Using VASP, the volumes per atom of 13 crystals that contain germanium were calculated with PBE. The results are tabulated below. No calculation is involved in the mean atomic mass, which is fixed by the formula.

| crystal | structure | mean atomic mass (u) | volume per atom (Å³) |
|---|---|---|---|
| GePb3Te4 | P4/mmm | 151 | 33.56 |
| GeBi2Te2S2 | R-3m | 116 | 27.66 |
| PtRuSiGe | Pmn2_1 | 99 | 15.10 |
| Dy2Co3NiGe4 | P-4m2 | 85 | 15.93 |
| Co3NiGe4 | R3 | 66 | 12.61 |
| FeGe | zinc blende | 64 | 19.92 |
| GePbO4 | I4_1md | 57 | 12.29 |
| ZrSi5Ge6 | P3m1 | 56 | 23.01 |
| GeSn2N4 | Pm | 52 | 15.42 |
| SrGeN2 | P4/nmm | 47 | 14.40 |
| ZrHfGe2O8 | Cm | 45 | 12.72 |
| Zr3GeO8 | Cmmm | 40 | 12.24 |
| Si6GeSnO16 | C2/m | 26 | 8.78 |

In general, the volume per atom is larger where the mean atomic mass is higher. Not all crystals follow this pattern. For PtRuSiGe, the mean atomic mass is 99 u and thus higher than the 56 u of ZrSi5Ge6, while the volume per atom of PtRuSiGe (15.10 Å³) is smaller than that of ZrSi5Ge6 (23.01 Å³). Averaged over the 4 crystals that contain oxygen, the volume per atom is 11.51 Å³. The remaining crystals average 19.73 Å³. It is not shown by these calculations whether all of the crystals can be made. Some are known only on paper.